### Results for point defects in crystals that contain nitrogen: maximum atomic spin moment and gap between filled and empty levels

For 14 point defects in crystals that contain nitrogen, the table lists maximum atomic spin moment and gap between filled and empty levels. These are calculated values, obtained with HSE06 in the unnamed plane-wave code. These calculations start from structures relaxed earlier with r2SCAN.

```
crystal     crystal structure                                      defect  max. spin moment of an atom (μB)  gap between filled and empty levels (eV)
CuPN2                   I-42d                  Fe-doped, cell of 32 atoms                              3.69                                       0.0
YGa2N3                   P3m1  Ga vacancy (site 1 of 2), cell of 23 atoms                              0.65                                       1.3
Sc3Al2GaN6                 R3                Sc vacancy, cell of 23 atoms                              0.62                                       0.5
MgCN2                    R-3m                  Sb-doped, cell of 64 atoms                              0.32                                       1.6
Ge3N4                  P6_3/m                                    8.33% Ag                              0.61                                       1.3
Ge2SnN4                P2_1/m  Ge vacancy (site 1 of 2), cell of 27 atoms                              0.68                                       1.4
LiGe2N3                Cmc2_1   N vacancy (3-fold site), cell of 35 atoms                              0.12                                       1.1
SiGe3Sn2N8                R3m  Sn vacancy (4-fold site), cell of 27 atoms                              0.69                                       0.0
ScInN2                   R-3m                Sc vacancy, cell of 27 atoms                              0.34                                       0.0
Al2GaN3                  P3m1                  Cd-doped, cell of 48 atoms                              0.25                                       0.0
Ag3SeNO3                  R3c                  Ge-doped, cell of 32 atoms                              0.66                                       0.6
Si5GeN8                   I-4                                      20% Al                              0.11                                       0.0
Al3BN4                 Cmc2_1           Cu interstitial, cell of 33 atoms                              0.06                                       0.8
Li3N                   P6/mmm                   C-doped, cell of 32 atoms                              0.46                                       0.0
```

The maximum atomic spin moment and the gap between filled and empty levels seem to vary quite independently of each other in these crystals.